Crystals that contain tin: Fermi velocity and volume per atom

For 8 crystals that contain tin, the table gives Fermi velocity and volume per atom as calculated with r2SCAN in the unnamed code. The mean atomic mass follows directly from each formula.

| crystal | structure | mean Fermi velocity (×10⁵ m/s) | mean atomic mass (u) | volume per atom (Å³) |
|---|---|---|---|---|
| Al2Sn | antifluorite | 8.1 | 58 | 24.5 |
| MgZnSn | half-Heusler | 9.0 | 69 | 21.6 |
| Fe2PtSn | F-43m | 5.9 | 106 | 15.0 |
| Ag2Sn | antifluorite | 11.5 | 111 | 22.6 |
| InSn | C2/m | 13.5 | 117 | 26.9 |
| CoAuSn2 | P-3m1 | 6.5 | 123 | 19.3 |
| SnPb | NiAs type | 10.4 | 163 | 31.9 |
| SnBi | I-4m2 | 10.8 | 164 | 30.9 |

Fermi velocity and volume per atom tend to rise together, with a higher Fermi velocity mostly paired with a larger volume per atom. Exceptions exist. For Ag2Sn, the Fermi velocity is 11.5 ×10⁵ m/s and the volume per atom 22.6 Å³, for SnPb they are 10.4 ×10⁵ m/s and 31.9 Å³, so the Fermi velocity of Ag2Sn is higher while its volume per atom is smaller.